Results for crystals that contain silicon: Poisson's ratio and Young's modulus

Calculations with SevenNet-0+D3(BJ) in SevenNet 0.13.0 have given us the Poisson's ratio and Young's modulus of 9 crystals that contain silicon, which are set out in the table below.

```
crystal	structure	Poisson's ratio	Young's modulus (GPa)
Mg2SiSnO6	R3	0.2824	215.1
HfSiN2O	Cc	0.3427	122.8
TiSiO4	F222	0.4098	39.6
MgZnSiO4	Cm	0.3605	89.4
HfSi6C7	R3m	0.3379	214.5
HfSiSn2O8	C2/m	0.2959	254.6
ZrSiN2O	Cc	0.3440	108.6
Si4SN4O	Cm	0.2377	185.2
Zr2SiSnO8	Imm2	0.3232	213.4
```

The Young's modulus ranges from 39.6 GPa for TiSiO4 up to 254.6 GPa for HfSiSn2O8. There is a general tendency for the Young's modulus to be lower where the Poisson's ratio is higher, even if not every crystal follows it. The comparison between HfSi6C7 and Si4SN4O runs the other way. Although the Poisson's ratio of HfSi6C7 is higher, at 0.3379 against 0.2377, its Young's modulus is higher, at 214.5 GPa against 185.2 GPa.

Calculations of this kind do not show whether all of these crystals can actually be made, and some of them exist only on paper.